Values of electron affinity and ionisation energy in a set of single layers

We calculated the electron affinity and ionisation energy of 10 single layers with PBEsol, using GPAW 26.7.0, and list them in the following table. The structures had been relaxed with LDA before these calculations.

| crystal | electron affinity (eV) | ionisation energy (eV) |
|---|---|---|
| In2Se3 | 3.9 | 5.3 |
| Sb2Se3 | 4.2 | 5.0 |
| SnTe | 3.4 | 3.9 |
| TaVPbS6 | 5.6 | 6.1 |
| CrClO | 4.7 | 5.4 |
| PbTe | 3.2 | 4.4 |
| As2Se3 | 4.2 | 4.9 |
| Bi2Se3 | 4.2 | 5.4 |
| ZrSnS4 | 6.3 | 6.5 |
| GeTe | 3.4 | 4.1 |

The largest electron affinity in the table belongs to ZrSnS4 (6.3 eV), the smallest electron affinity to PbTe (3.2 eV). The electron affinity is usually larger where the ionisation energy is higher. The trend does not hold for In2Se3 and As2Se3, among others: In2Se3 has the higher ionisation energy of the two (5.3 eV against 4.9 eV) but a smaller electron affinity (3.9 eV against 4.2 eV).